**Films that contain cobalt: surface energy and mean nearest-neighbour distance**

For 9 films that contain cobalt we calculated surface energy and mean nearest-neighbour distance with EAM, using LAMMPS 22 Jul 2025, and collected the results in the table.

```
crystal        crystal structure   film  surface energy (J/m²)  mean nearest-neighbour distance (Å)
FeCo4(110)                I4/mmm  3.5 Å                  2.041                               2.4817
Fe2CoNi(110)              P4/mmm  4.1 Å                  1.665                               2.4262
Fe2CoPd(110)              P4/mmm  7.6 Å                  1.738                               2.4736
CoCu2(110)                  C2/m  9.4 Å                  1.980                               2.4764
TaCo3(0001)                 R-3m  4.2 Å                  2.028                               2.5088
Co3Ag(100)                I4/mmm  5.5 Å                  1.600                               2.5519
FeCoNi(100)                 I4mm  4.9 Å                  1.995                               2.4041
FeCo(100)                   Cmmm  6.9 Å                  2.002                               2.4337
CoNi2Pd2(110)               I4mm  3.7 Å                  1.759                               2.5029
```

Of all entries, Co3Ag(100) has the largest mean nearest-neighbour distance (2.5519 Å) and FeCoNi(100) the smallest mean nearest-neighbour distance (2.4041 Å). Knowing the mean nearest-neighbour distance of a crystal in this table tells little about its surface energy.